The following table gives the calculated minimum optical phonon frequency, mean nearest-neighbour distance, maximum zone-centre phonon frequency without LO shift and formation energy for each of 10 crystals that contain aluminium. All values were obtained with PET-OMat-S in UPET.

```
crystal      structure  min. optical phonon at Γ (cm⁻¹)  mean nearest-neighbour distance (Å)  max. phonon at Γ, no LO shift (cm⁻¹)  formation energy (eV/atom)
Al3Rh           P4/mmm                             64.0                               2.6592                                302.27                     -0.4880
Ti3Cr3Al2C4       P3m1                             68.9                               2.1561                                660.29                     -0.4573
ZnAl6Hg         P4/mmm                            -32.2                               2.8543                                264.54                      0.0967
Sc7AlN8           C2/m                            140.9                               2.2073                                668.51                     -1.8417
AlPd6BBi           P-6                             56.3                               2.4292                                388.63                     -0.3817
Sc6Al2CN         Fm-3m                            109.2                               2.4134                                528.01                     -0.8673
AlInS3             R3c                             82.7                               2.4470                                348.48                     -0.7436
Al2Ga3Sb2P3        R3m                             37.3                               2.4432                                404.58                     -0.2715
Al2GaIn3Sb6       P3m1                             23.3                               2.7492                                301.01                     -0.1098
AlIn3BiAs3         R3m                             13.7                               2.6692                                270.48                     -0.1414
```

Of the crystals in the table, ZnAl6Hg has the highest formation energy, at 0.0967 eV/atom, and Sc7AlN8 the lowest, at -1.8417 eV/atom. A higher minimum optical phonon frequency is generally accompanied by a lower formation energy in this table. The tendency does not hold in every case. Compare Ti3Cr3Al2C4 and Al3Rh: the former has the higher minimum optical phonon frequency (68.9 cm⁻¹ against 64.0 cm⁻¹), but its formation energy is higher (-0.4573 eV/atom against -0.4880 eV/atom). A negative value in the table of phonon frequencies stands for an imaginary frequency. Such a value tells us that the structure is unstable in this form.